Crystals of space group P6_3/mmc: computed density and volume per atom

We calculated the density and volume per atom of 9 crystals of space group P6_3/mmc. The method was r2SCAN, and the program was VASP. The results are in the table. Unlike the other columns, the mean atomic mass was not computed. It was derived from the formula.

| crystal | density (g/cm³) | volume per atom (Å³) | mean atomic mass (u) |
|---|---|---|---|
| Co3Si | 8.0 | 10.59 | 51 |
| Sc | 2.7 | 27.28 | 45 |
| I | 3.7 | 56.98 | 127 |
| AgCl | 4.7 | 25.28 | 72 |
| BiSe2 | 7.1 | 28.54 | 122 |
| SnSe2 | 6.6 | 23.20 | 92 |
| In2Sb | 7.1 | 27.29 | 117 |
| SnO | 5.8 | 19.15 | 67 |
| Pb | 11.1 | 30.91 | 207 |

We saw a tendency in the table. Where the mean atomic mass was higher, the volume per atom was mostly larger too. An exception appeared with SnSe2. Its mean atomic mass of 92 u exceeded the 45 u of Sc. Its volume per atom of 23.20 Å³ was nonetheless smaller than that of Sc, which was 27.28 Å³. Of all the crystals, I reached the largest volume per atom: 56.98 Å³. Co3Si had the smallest volume per atom: 10.59 Å³.